**Computed transverse speed of sound, Young's modulus and formation energy for crystals of four elements**

The table lists the transverse speed of sound, Young's modulus and formation energy of 20 crystals of four elements, calculated with PET-OMAD-S in UPET 0.3.1.

| crystal | transverse speed of sound (km/s) | Young's modulus (GPa) | formation energy (eV/atom) |
|---|---|---|---|
| TaNbV4N6 (Amm2) | 4.681 | 469.57 | −1.2801 |
| Sc2Al3GaN6 (Cm) | 5.660 | 369.07 | −1.3295 |
| ZrHf2TiN4 (P2/m) | 3.754 | 364.56 | −1.9278 |
| YSc6GaN8 (C2) | 5.214 | 326.61 | −1.7750 |
| Y3Sc2Al3N8 (Cm) | 4.622 | 270.29 | −1.5519 |
| YSc2AlN4 (Pm) | 3.542 | 137.05 | −1.6567 |
| Ti3V3GaGe (R3) | 2.788 | 133.03 | −0.3189 |
| Ga3In3As2N4 (P3m1) | 2.604 | 111.16 | −0.0548 |
| Ga4SbAs2N (Pmm2) | 2.480 | 91.15 | −0.0949 |
| Zn2Sn2SbP3 (C2) | 2.494 | 80.18 | −0.1174 |
| Na3ScIn2S6 (C2/m) | 2.876 | 74.97 | −1.1898 |
| ZnAl4Ag2Pd (Amm2) | 1.965 | 70.33 | −0.2228 |
| AlIn4As4P (Cm) | 2.294 | 70.15 | −0.2435 |
| ZnCu2GeSe4 (I-42m) | 2.163 | 69.99 | −0.3405 |
| GaAg2BS4 (I-4) | 2.140 | 60.84 | −0.4111 |
| Al2Ga3In5Sb10 (Pm) | 2.056 | 58.41 | −0.0856 |
| AlGaAg2Te4 (I-4) | 1.713 | 44.72 | −0.2460 |
| Li4Ag2PbBi (R3m) | 1.429 | 40.49 | −0.3249 |
| MgZnCdTe3 (P3m1) | 1.697 | 39.15 | −0.5194 |
| Cd8Te6SeS (F-43m) | 1.485 | 34.50 | −0.4169 |

Sc2Al3GaN6 has the highest transverse speed of sound in the table, at 5.660 km/s, and Li4Ag2PbBi the lowest, at 1.429 km/s. Ranking the crystals by Young's modulus and by transverse speed of sound gives broadly similar orders, with a higher Young's modulus usually meaning a higher transverse speed of sound.

Counter to this tendency, the transverse speed of sound of Ga3In3As2N4 (2.604 km/s) is lower than that of Na3ScIn2S6 (2.876 km/s), even though the Young's modulus of Ga3In3As2N4 is higher (111.16 GPa vs 74.97 GPa). The 5 crystals that contain scandium have a mean transverse speed of sound of 4.383 km/s, the others a mean of 2.383 km/s. A close match in Young's modulus (369.07 GPa for Sc2Al3GaN6, 364.56 GPa for ZrHf2TiN4) comes with a clear difference in transverse speed of sound (5.660 km/s for Sc2Al3GaN6, 3.754 km/s for ZrHf2TiN4).

These results do not establish that every crystal listed can be synthesised. Some are known only as calculated structures.